The table lists distance to the site's neighbours and change in volume per atom for 9 point defects in crystals that contain sulfur, calculated with LDA in VASP 6.6.1.

| crystal | crystal structure | defect | mean distance to neighbours (Å) | change in volume (%) |
|---|---|---|---|---|
| Pb4Te2SeS | R3m | Cl-doped, cell of 32 atoms | 3.0806 | 0.81 |
| TaPbS2 | P6_3/mmc | In-doped, cell of 32 atoms | 2.8539 | -0.31 |
| Y4P2S3 | P-6m2 | F-doped, cell of 27 atoms | 2.4003 | -3.62 |
| K2PtS2 | Immm | Fe-doped, cell of 35 atoms | 2.2265 | -0.50 |
| MnCr2S4 | I4_1/amd | Zn-doped, cell of 28 atoms | 2.2897 | 2.75 |
| In2Cu2Se3S | C2 | 8.33% Cl | 2.6001 | 0.75 |
| CuS | Cmcm | 5.56% P | 2.1848 | 0.15 |
| Zn5CdTe3S3 | P3m1 | P-doped, cell of 36 atoms | 2.2920 | -2.75 |
| ZnCd3S4 | P3m1 | 25% P, −2.4% biaxial strain in the (0001) plane | 2.4535 | 1.31 |

From these data, no systematic connection between distance to the site's neighbours and change in volume per atom can be stated. The largest distance to the site's neighbours in the table belongs to Cl-doped Pb4Te2SeS (3.0806 Å), the smallest to CuS with 5.56% P (2.1848 Å). A close match in distance to the site's neighbours between Zn-doped MnCr2S4 and P-doped Zn5CdTe3S3 (2.2897 Å, 2.2920 Å) is accompanied by a clear difference in change in volume per atom (2.75 %, -2.75 %).